The table below covers 10 crystals that contain sodium and gives the density, band gap and volume per atom of each. AM05 calculations in Quantum ESPRESSO 7.5 supply every value.

| crystal | structure | density (g/cm³) | band gap (eV) | volume per atom (Å³) |
|---|---|---|---|---|
| CsNaS | P4/nmm | 3.432 | 2.53 | 30.3 |
| Na2HgSn | F-43m | 6.383 | 0.00 | 23.8 |
| Na3TeF | Pm-3m | 3.416 | 2.13 | 21.0 |
| NaZnAs | half-Heusler | 4.447 | 0.00 | 20.3 |
| RbNaF2 | P4/mmm | 3.178 | 4.86 | 19.1 |
| NaF | rock salt | 2.692 | 6.08 | 13.0 |
| KNaTaNbO6 | Pmmm | 5.711 | 1.84 | 12.6 |
| NaNbO3 | P4mm | 4.358 | 1.70 | 12.5 |
| Na2TaNbO6 | P4/mmm | 5.585 | 1.90 | 12.4 |
| NaAlO2 | R-3m | 3.533 | 4.80 | 9.6 |

Averaged over the 3 crystals that contain fluorine, the band gap comes to 4.36 eV. The other crystals give a mean of 1.82 eV. Crystals with a larger band gap mostly have a lower density. The tendency does not hold for KNaTaNbO6 and NaZnAs. Although KNaTaNbO6 has a larger band gap (1.84 eV, against 0.00 eV for NaZnAs), its density of 5.711 g/cm³ is higher than the 4.447 g/cm³ of NaZnAs. One more exception comes from Na2TaNbO6 and NaNbO3. Although Na2TaNbO6 has the larger band gap, 1.90 eV compared with 1.70 eV, its density of 5.585 g/cm³ is higher than the 4.358 g/cm³ of NaNbO3.